Below are 12 crystals that contain niobium. Their density, formation energy and volume per atom come from calculations with LDA in Quantum ESPRESSO 7.5. The mean atomic mass follows from the formula alone. It is not a result of the calculations.

| crystal | density (g/cm³) | formation energy (eV/atom) | volume per atom (Å³) | mean atomic mass (u) |
|---|---|---|---|---|
| TaNbVN3 (P3m1) | 10.406 | -1.5353 | 9.8 | 61.14 |
| Nb4CN3 (P3m1) | 8.298 | -1.1873 | 10.6 | 53.21 |
| NbC (rock salt) | 8.040 | -0.6295 | 10.8 | 52.46 |
| ZrNbN2 (P-6m2) | 8.113 | -1.8350 | 10.9 | 53.04 |
| TiTa2NbO8 (Cmm2) | 7.916 | -3.1302 | 11.0 | 52.56 |
| Nb4CS3 (P3m1) | 7.087 | -0.9248 | 14.1 | 59.98 |
| Nb4As3C (P3m1) | 8.209 | -0.4763 | 15.4 | 76.05 |
| NbWMo (Fmm2) | 13.091 | -0.0731 | 15.8 | 124.23 |
| NbMo (Cmm2) | 9.817 | -0.0701 | 16.0 | 94.43 |
| Nb6SiPb (Pm-3) | 9.593 | -0.1459 | 17.2 | 99.09 |
| NbAs (rock salt) | 8.000 | -0.2925 | 17.4 | 83.91 |
| KNbS3 (R3m) | 3.423 | -1.1166 | 22.1 | 45.64 |

There is a trend in the table. Crystals with a higher mean atomic mass tend to have a higher density. An exception is NbAs. Its mean atomic mass is higher than that of Nb4CN3, at 83.91 u against 53.21 u. Its density is lower, though, at 8.000 g/cm³ against 8.298 g/cm³. NbAs is less dense than Nb4CN3 even with heavier atoms. Its volume per atom is larger. It is 17.4 Å³ for NbAs and 10.6 Å³ for Nb4CN3. Of all the crystals, NbWMo has the highest density (13.091 g/cm³). KNbS3 has the lowest density (3.423 g/cm³).